Calculated maximum gap near the Fermi level and distance to the site's neighbours for point defects in crystals that contain magnesium

Calculated with HISS in the unnamed code: maximum gap near the Fermi level and distance to the site's neighbours for 10 point defects in crystals that contain magnesium.

| crystal | crystal structure | defect | max. gap near the Fermi level (eV) | mean distance to neighbours (Å) |
|---|---|---|---|---|
| Mg2GeO4 | spinel | Cd-doped, cell of 56 atoms | 6.0 | 2.212 |
| MgGeO3 | R-3 | 16.7% S | 5.6 | 2.505 |
| MgWO4 | P2/c | 12.5% Cu | 4.6 | 2.090 |
| MgSe | zinc blende | S-doped, cell of 54 atoms | 4.1 | 2.477 |
| MgAl2O4 | Cmcm | Ni-doped, cell of 70 atoms | 3.5 | 1.938 |
| MgPSe3 | – | Te-doped, sheet, cell of 40 atoms | 3.4 | 2.397 |
| La2MgGeO6 | R-3 | Bi-doped, cell of 70 atoms | 3.2 | 2.125 |
| MgHgS2 | Cm | Zn-doped, cell of 32 atoms | 2.5 | 2.354 |
| Mg3Nb6O11 | P-3m1 | Ta-doped, cell of 40 atoms | 1.6 | 2.101 |
| Mg3BN3 | P4/mmm | P-doped, cell of 56 atoms | 1.3 | 2.358 |

The distance to the site's neighbours of MgGeO3 with 16.7% S, 2.505 Å, is the largest in the table. That of Ni-doped MgAl2O4, 1.938 Å, is the smallest. Sorting by maximum gap near the Fermi level gives no clear trend in distance to the site's neighbours.